**Calculated maximum gap near the Fermi level and maximum atomic spin moment for point defects in crystals that contain oxygen**

Each row is one of 10 point defects in crystals that contain oxygen. The columns give maximum gap near the Fermi level and maximum atomic spin moment. Every value was calculated with revPBE, using SIESTA. The structures were relaxed beforehand with PBE.

| crystal | crystal structure | defect | max. gap near the Fermi level (eV) | max. spin moment of an atom (μB) |
|---|---|---|---|---|
| Ti2MnNiO6 | R3 | Ti-on-Mn antisite, cell of 40 atoms | 0.606 | 4.3 |
| BiFeO3 | R3c | Pb-doped, cell of 30 atoms | 0.479 | 3.8 |
| HfSn3O8 | Pmmm | N-doped, cell of 24 atoms | 1.017 | 0.8 |
| Al2Ga2GeO8 | Cm | Al vacancy (6-fold site), cell of 25 atoms | 2.453 | 0.7 |
| MgZn5O6 | R3 | Cu-doped, cell of 24 atoms | 0.685 | 0.6 |
| Al2O3 | C2/m | Al vacancy (6-fold site), cell of 29 atoms | 4.597 | 0.5 |
| BaTiO3 | P4mm | O vacancy (next to 1 Ti), cell of 29 atoms | 1.763 | 0.4 |
| LaYNb2O8 | C2 | Nb interstitial, cell of 25 atoms | 2.254 | 0.4 |
| SiO2 | C2 | B-doped, cell of 24 atoms | 5.852 | 0.4 |
| GeSnP4O14 | P1 | 12.5% Si | 3.755 | 0.2 |

The largest maximum gap near the Fermi level belongs to B-doped SiO2, at 5.852 eV. The smallest belongs to Pb-doped BiFeO3, at 0.479 eV. The maximum atomic spin moment and the maximum gap near the Fermi level tend to move in opposite directions. Crystals with a larger maximum atomic spin moment mostly have a smaller maximum gap near the Fermi level.

The Al vacancy in Al2Ga2GeO8 and the O vacancy in BaTiO3 form an exception. The Al vacancy in Al2Ga2GeO8 has a larger maximum atomic spin moment (0.7 μB against 0.4 μB). Its maximum gap near the Fermi level is larger all the same (2.453 eV against 1.763 eV). Another departure involves the Al vacancy in Al2O3 and the Nb interstitial in LaYNb2O8. With 0.5 μB, the Al vacancy in Al2O3 exceeds the 0.4 μB of the Nb interstitial in LaYNb2O8 in maximum atomic spin moment. The maximum gap near the Fermi level of the Al vacancy in Al2O3 still does not follow. At 4.597 eV, it is larger than the 2.254 eV of the Nb interstitial in LaYNb2O8.